Tin-doped crystals, with calculated change in volume per atom, gap between filled and empty levels and distance to the site's neighbours

VASP was used to calculate the change in volume per atom, gap between filled and empty levels and distance to the site's neighbours of 8 tin-doped crystals with r2SCAN+rVV10, and the results were entered in the table.

```json
[
  {"crystal": "Ge", "crystal structure": "diamond", "defect": "Sn-doped, cell of 32 atoms", "change in volume (%)": 1.5, "gap between filled and empty levels (eV)": 0.318, "mean distance to neighbours (Å)": 2.59},
  {"crystal": "GeS", "crystal structure": "Pnma", "defect": "Sn-doped, cell of 32 atoms", "change in volume (%)": 1.1, "gap between filled and empty levels (eV)": 1.298, "mean distance to neighbours (Å)": 2.63},
  {"crystal": "GeBiSbS4", "crystal structure": "R3m", "defect": "Sn-doped, cell of 28 atoms", "change in volume (%)": -0.9, "gap between filled and empty levels (eV)": 0.000, "mean distance to neighbours (Å)": 2.83},
  {"crystal": "MnPS3", "crystal structure": "C2/m", "defect": "Sn-doped, cell of 30 atoms", "change in volume (%)": 3.8, "gap between filled and empty levels (eV)": 1.328, "mean distance to neighbours (Å)": 2.85},
  {"crystal": "HgSe", "crystal structure": "P3_221", "defect": "Sn-doped, cell of 24 atoms", "change in volume (%)": -0.5, "gap between filled and empty levels (eV)": 0.376, "mean distance to neighbours (Å)": 2.87},
  {"crystal": "WTe2", "crystal structure": "P6_3/mmc", "defect": "Sn-doped, cell of 24 atoms", "change in volume (%)": -0.6, "gap between filled and empty levels (eV)": 0.000, "mean distance to neighbours (Å)": 2.90},
  {"crystal": "GeSb2Te2S2", "crystal structure": "R3m", "defect": "Sn-doped, cell of 28 atoms", "change in volume (%)": 2.0, "gap between filled and empty levels (eV)": 0.100, "mean distance to neighbours (Å)": 3.00},
  {"crystal": "GeSb2Te4", "crystal structure": "R3m", "defect": "Sn-doped, cell of 28 atoms", "change in volume (%)": -1.0, "gap between filled and empty levels (eV)": 0.000, "mean distance to neighbours (Å)": 3.09}
]
```

Crystals with a larger gap between filled and empty levels tended to have a larger change in volume per atom as well. An exception was Sn-doped GeS: its gap between filled and empty levels of 1.298 eV was larger than the 0.100 eV of Sn-doped GeSb2Te2S2, yet its change in volume per atom, 1.1 %, was smaller than that of Sn-doped GeSb2Te2S2, 2.0 %. A mean gap between filled and empty levels of 0.033 eV was found for the 3 crystals that contain tellurium, compared with 0.664 eV for the remainder.